### Maximum atomic spin moment and gap between filled and empty levels across point defects in crystals that contain oxygen

Here are 12 point defects in crystals that contain oxygen with their maximum atomic spin moment and gap between filled and empty levels. These values come from r2SCAN+D3(BJ) calculations run in the unnamed code. Before these calculations, the structures had been relaxed with a different method, r2SCAN.

| crystal | crystal structure | defect | max. spin moment of an atom (μB) | gap between filled and empty levels (eV) |
|---|---|---|---|---|
| Hf2TiVO8 | Cm | O vacancy (next to 2 Hf and 1 V), cell of 35 atoms | 1.092 | 0.45 |
| Ba2LaNbO6 | C2/m | 25% Sn | 0.112 | 0.00 |
| CaSeO4 | I4_1/a | N-doped, cell of 24 atoms | 0.567 | 1.78 |
| ScHfTaO6 | P4_2nm | Ta vacancy, cell of 35 atoms | 1.099 | 0.70 |
| YScSi2O7 | C2 | Al-doped, cell of 33 atoms | 0.543 | 0.52 |
| K2WO4 | C2/m | K vacancy (site 2 of 2), cell of 27 atoms | 0.143 | 0.00 |
| VS2O8 | R3 | N-doped, cell of 33 atoms | 0.829 | 0.68 |
| Ba3MgTaNbO9 | P3m1 | Ba vacancy (site 3 of 3), cell of 29 atoms | 0.387 | 0.00 |
| SiGeO4 | C2 | F interstitial, cell of 37 atoms | 0.476 | 1.17 |
| MgZnO2 | P3m1 | Zn vacancy (site 1 of 3), cell of 47 atoms | 0.192 | 0.00 |
| Ba2LaRuO6 | P-1 | S-doped, cell of 40 atoms | 1.792 | 0.92 |
| CO2 | P3_121 | B-doped, cell of 54 atoms | 0.092 | 0.00 |

There is a general tendency for the gap between filled and empty levels to be larger when the maximum atomic spin moment is larger, but it is a tendency, not a strict rule. For the O vacancy in Hf2TiVO8 and the F interstitial in SiGeO4, the maximum atomic spin moment is 1.092 μB and 0.476 μB, and the gap between filled and empty levels is 0.45 eV and 1.17 eV. Here the crystal with the larger maximum atomic spin moment has the smaller gap between filled and empty levels, against the tendency.